# Calculated lattice parameter b and volume per atom of crystals of space group Pmn2_1 that contain fluorine

The table lists the lattice parameter b and volume per atom of 7 crystals of space group Pmn2_1 that contain fluorine. The values were calculated with PET-MAD-S 1.6 in UPET.

| crystal | b (Å) | volume per atom (Å³) |
|---|---|---|
| CaMgF4 | 5.7338 | 11.1 |
| SrMgF4 | 5.9818 | 12.4 |
| LiAgF2 | 6.8097 | 12.8 |
| MgPbF4 | 6.0318 | 13.0 |
| AgBiF4 | 6.3554 | 14.2 |
| BaSrF4 | 6.5182 | 16.4 |
| Ca2Cl3F | 6.9839 | 21.4 |

The volume per atom and the lattice parameter b tend to rise together. A larger volume per atom usually goes with a larger lattice parameter b. AgBiF4 and LiAgF2 are an exception. AgBiF4 has the larger volume per atom (14.2 Å³ against 12.8 Å³). Yet its lattice parameter b is smaller, at 6.3554 Å against 6.8097 Å. The volume per atom ranges from 11.1 Å³ for CaMgF4 to 21.4 Å³ for Ca2Cl3F.